### Point defects in crystals that contain silicon, calculated distance to the site's neighbours, change in volume per atom and density of states near the Fermi level

This table holds calculated values of the distance to the site's neighbours, change in volume per atom and density of states near the Fermi level for 10 point defects in crystals that contain silicon. All calculations used r2SCAN+rVV10 and were run in VASP.

```
crystal  crystal structure                                                               defect  mean distance to neighbours (Å)  change in volume (%)  DOS within 0.4 eV of the Fermi level (states/eV per atom)
NiPtSi2             Pmn2_1                                                               25% In                            2.808                  10.5                                                       0.35
YSi2                P6/mmm                                                               25% Ge                            2.393                   3.1                                                       0.48
TaWSi4                C2/m                                           Zr-doped, cell of 36 atoms                            2.707                   1.1                                                       0.23
Ir3Si               I4/mcm                                                               25% Ge                            2.549                   1.0                                                       0.55
NbReSi               P-62m                                                             16.7% Hf                            2.821                   0.8                                                       0.47
SiTe2            CdI2 type                                                             5.56% Au                            2.769                   0.0                                                       0.35
Si3C                 P-4m2  As-doped, +1.2% biaxial strain in the (001) plane, cell of 32 atoms                            2.330                  −0.2                                                       0.08
Si4SnC                P3m1  N-doped, −1.6% biaxial strain in the (0001) plane, cell of 24 atoms                            2.161                  −0.6                                                       0.23
SiPbSe3                R3m                                                               25% Ga                            2.287                  −1.5                                                       0.12
SiGe2C                  Cm                                                               25% Ga                            2.223                  −2.8                                                       0.12
```

- In most cases, the crystal with the larger distance to the site's neighbours also has the larger change in volume per atom.
- An example that does not fit is NbReSi with 16.7% Hf, whose distance to the site's neighbours (2.821 Å) is larger than that of YSi2 with 25% Ge (2.393 Å), although its change in volume per atom (0.8 %) is smaller than that of YSi2 with 25% Ge (3.1 %).
- A further exception is SiTe2 with 5.56% Au compared with Ir3Si with 25% Ge. The distance to the site's neighbours of SiTe2 with 5.56% Au is larger (2.769 Å versus 2.549 Å), while its change in volume per atom is smaller (0.0 % versus 1.0 %).
- NiPtSi2 with 25% In and NbReSi with 16.7% Hf have nearly the same distance to the site's neighbours (2.808 Å and 2.821 Å), but clearly different change in volume per atom: 10.5 % against 0.8 %.